Computed values of band gaps for crystals that contain strontium

Calculations with B3LYP in VASP give the band gaps listed below for 14 crystals that contain strontium. All calculations use crystal structures that had previously been relaxed with PBE. The column of mean atomic mass requires no calculation, as it is determined by the formula.

```json
[
  {"crystal": "SrTiO3", "structure": "P6_3/mmc", "band gap (eV)": 3.540, "mean atomic mass (u)": 36.70},
  {"crystal": "Sr2ZrTiO6", "structure": "P4mm", "band gap (eV)": 4.350, "mean atomic mass (u)": 41.03},
  {"crystal": "Sr2TiSnO6", "structure": "Fm-3m", "band gap (eV)": 4.917, "mean atomic mass (u)": 43.78},
  {"crystal": "Sr2TiSnO6", "structure": "I4/m", "band gap (eV)": 4.657, "mean atomic mass (u)": 43.78},
  {"crystal": "SrZrO3", "structure": "cubic perovskite", "band gap (eV)": 5.203, "mean atomic mass (u)": 45.37},
  {"crystal": "SrCaSn2O6", "structure": "Fm-3m", "band gap (eV)": 3.054, "mean atomic mass (u)": 46.11},
  {"crystal": "Na2Sr6BiSbO12", "structure": "R-3", "band gap (eV)": 3.823, "mean atomic mass (u)": 49.75},
  {"crystal": "SrSnO3", "structure": "cubic perovskite", "band gap (eV)": 2.840, "mean atomic mass (u)": 50.87},
  {"crystal": "NaSr3BiO6", "structure": "R-3c", "band gap (eV)": 3.574, "mean atomic mass (u)": 53.71},
  {"crystal": "Sr2HfSnO6", "structure": "I4/m", "band gap (eV)": 5.902, "mean atomic mass (u)": 56.84},
  {"crystal": "Sr2SnPbO6", "structure": "I4/m", "band gap (eV)": 2.122, "mean atomic mass (u)": 59.71},
  {"crystal": "SrSn2PbO6", "structure": "Pmm2", "band gap (eV)": 2.879, "mean atomic mass (u)": 62.82},
  {"crystal": "SrZrHfPbO6", "structure": "Pm", "band gap (eV)": 5.006, "mean atomic mass (u)": 66.05},
  {"crystal": "BaSrHf2O6", "structure": "P4/mmm", "band gap (eV)": 5.517, "mean atomic mass (u)": 67.79}
]
```

The mean atomic mass and the band gap show no clear relation in this table. For SrZrO3 and SrCaSn2O6, the mean atomic mass is nearly equal (45.37 u and 46.11 u), while the band gap differs markedly (5.203 eV and 3.054 eV). Whether all of these crystals can actually be made is not settled by calculations of this kind, and some exist only on paper.